Below are 11 crystals that contain titanium. For each, the density, Poisson's ratio, longitudinal speed of sound and transverse speed of sound were calculated. The calculations used PET-OMat-S in UPET.

```
crystal,density (g/cm³),Poisson's ratio,longitudinal speed of sound (km/s),transverse speed of sound (km/s)
TiZn2 (I4/mmm),6.490,0.282,4.996,2.75
TiTaCo2 (P4/mmm),10.629,0.354,5.055,2.40
Ti2PdIrSi4 (Pm),7.174,0.377,5.278,2.34
TiTaC (P3m1),9.838,0.302,5.461,2.91
TiAlCoNi (Pmmm),6.322,0.332,6.065,3.04
TiFePdSi2 (I-4m2),6.224,0.342,6.204,3.04
Y2TiCuO6 (P2_1/m),5.483,0.310,6.602,3.47
Zr2HfTiN4 (P2/m),8.430,0.263,7.074,4.01
TiNb4CN4 (C2/m),7.432,0.291,7.667,4.16
Zr6TiN7 (R-3m),6.978,0.265,7.732,4.37
Ti2MoCN2 (P3m1),6.442,0.291,8.284,4.50
```

Where the longitudinal speed of sound is higher, the transverse speed of sound is mostly higher too. Check Ti2PdIrSi4 and TiZn2 for yourself. Ti2PdIrSi4 has the higher longitudinal speed of sound (5.278 km/s, against 4.996 km/s for TiZn2), yet its transverse speed of sound (2.34 km/s) is lower than that of TiZn2 (2.75 km/s). 4 crystals in the table contain nitrogen. Their mean longitudinal speed of sound is 7.689 km/s. The others average 5.666 km/s. Ti2MoCN2 has the highest longitudinal speed of sound in the table, at 8.284 km/s. TiZn2 has the lowest, at 4.996 km/s.